Minimum direct gap and formation energy for a set of crystals of space group P-3m1 that contain oxygen

The minimum direct gap and formation energy listed here for 7 crystals of space group P-3m1 that contain oxygen are calculated values. We obtained them with PBE in Quantum ESPRESSO. The mean atomic mass is included for reference. It follows from the formula and involves no calculation of the crystal.

```
crystal,minimum direct gap (eV),formation energy (eV/atom),mean atomic mass (u)
Y3ScO6,3.390,-3.371,40.8
ScAlCu2O4,2.287,-2.140,32.9
K3LiCr2O8,2.879,-2.038,25.4
Ga2O3,2.587,-1.660,37.5
RbAu3O2,1.860,-0.383,118.1
KAu3O2,1.789,-0.357,110.3
NaAu3O2,1.487,-0.224,107.6
```

As a rule, the formation energy is lower where the minimum direct gap is larger. This is a tendency, not a strict law. K3LiCr2O8 and ScAlCu2O4 go against this tendency. K3LiCr2O8 has the larger minimum direct gap of the two (2.879 eV against 2.287 eV), yet its formation energy (-2.038 eV/atom) is higher than that of ScAlCu2O4 (-2.140 eV/atom). The minimum direct gap ranges from 1.487 eV for NaAu3O2 to 3.390 eV for Y3ScO6. Down one group of the periodic table, with everything else unchanged, the minimum direct gap rises step by step: NaAu3O2 1.487 eV, KAu3O2 1.789 eV, RbAu3O2 1.860 eV.